Below are the electron–phonon coupling constant, basal-plane Drude plasma energy, maximum zone-centre phonon frequency without LO shift and c-axis phonon-limited resistivity at 300 K of 11 crystals of space group I4/mmm. All values were calculated with r2SCAN in the unnamed code.

| crystal | electron–phonon coupling λ | basal-plane Drude plasma energy (eV) | max. phonon at Γ, no LO shift (cm⁻¹) | c-axis phonon-limited resistivity at 300 K (μΩ cm) |
|---|---|---|---|---|
| Au3Pd | 0.1 | 7.114 | 164.80 | 2.3 |
| Pt3W | 0.4 | 5.682 | 181.86 | 27.4 |
| InCuPd2 | 0.2 | 6.154 | 199.87 | 2.5 |
| Zr2Ag | 0.3 | 3.746 | 206.50 | 21.4 |
| TiIr3 | 0.5 | 5.018 | 238.61 | 22.0 |
| Cu3Pd | 0.1 | 7.032 | 244.36 | 1.9 |
| InNi2Cu | 0.1 | 5.159 | 249.24 | 2.9 |
| Nb2Ru | 1.0 | 5.875 | 257.69 | 37.1 |
| Ti2Cu | 0.3 | 3.680 | 298.90 | 28.1 |
| Ti2Pd | 0.3 | 4.848 | 316.64 | 20.0 |
| Hf2TiC3 | 0.2 | 3.267 | 708.18 | 19.5 |

The maximum zone-centre phonon frequency without LO shift ranges from 164.80 cm⁻¹ for Au3Pd to 708.18 cm⁻¹ for Hf2TiC3. The maximum zone-centre phonon frequency without LO shift and the basal-plane Drude plasma energy tend to move in opposite directions: a higher maximum zone-centre phonon frequency without LO shift usually goes with a lower basal-plane Drude plasma energy. An exception is Nb2Ru, whose maximum zone-centre phonon frequency without LO shift of 257.69 cm⁻¹ is higher than that of Zr2Ag (206.50 cm⁻¹), while its basal-plane Drude plasma energy, 5.875 eV, is higher than that of Zr2Ag, 3.746 eV. The comparison of Cu3Pd and Pt3W gives one more exception. For Cu3Pd, the maximum zone-centre phonon frequency without LO shift is 244.36 cm⁻¹ and the basal-plane Drude plasma energy is 7.032 eV, while for Pt3W they are 181.86 cm⁻¹ and 5.682 eV, so here the higher maximum zone-centre phonon frequency without LO shift comes with a basal-plane Drude plasma energy that is higher. Cu3Pd and InNi2Cu have nearly the same maximum zone-centre phonon frequency without LO shift (244.36 cm⁻¹ and 249.24 cm⁻¹) but clearly different basal-plane Drude plasma energies (7.032 eV and 5.159 eV).